The distance to the site's neighbours and density of states near the Fermi level of 7 point defects in crystals that contain tungsten are shown below. They were computed with the unnamed code at the PBEsol level.

```
crystal    crystal structure                            defect  mean distance to neighbours (Å)  DOS within 0.4 eV of the Fermi level (states/eV per atom)
WMo                CsCl type                          6.25% Pb                           2.8275                                                       0.51
Ta2NbW5                 P2/m                            25% Hf                           2.7972                                                       0.65
W                        bcc        Sb-doped, cell of 32 atoms                           2.7961                                                       0.50
WSi2                  I4/mmm        Al-doped, cell of 27 atoms                           2.6464                                                       0.19
WMoSi2Ge2               Amm2        Mn-doped, cell of 36 atoms                           2.6155                                                       0.22
WP2                   Cmc2_1        Te-doped, cell of 36 atoms                           2.3909                                                       0.19
W2N3                       –  C-doped, sheet, cell of 35 atoms                           2.0196                                                       0.40
```

Most crystals with a larger distance to the site's neighbours also show a higher density of states near the Fermi level. Compare Al-doped WSi2 and C-doped W2N3. The distance to the site's neighbours is 2.6464 Å for Al-doped WSi2 and 2.0196 Å for C-doped W2N3. The density of states near the Fermi level is 0.19 states/eV per atom for Al-doped WSi2 and 0.40 states/eV per atom for C-doped W2N3. So Al-doped WSi2 has the larger distance to the site's neighbours but the lower density of states near the Fermi level.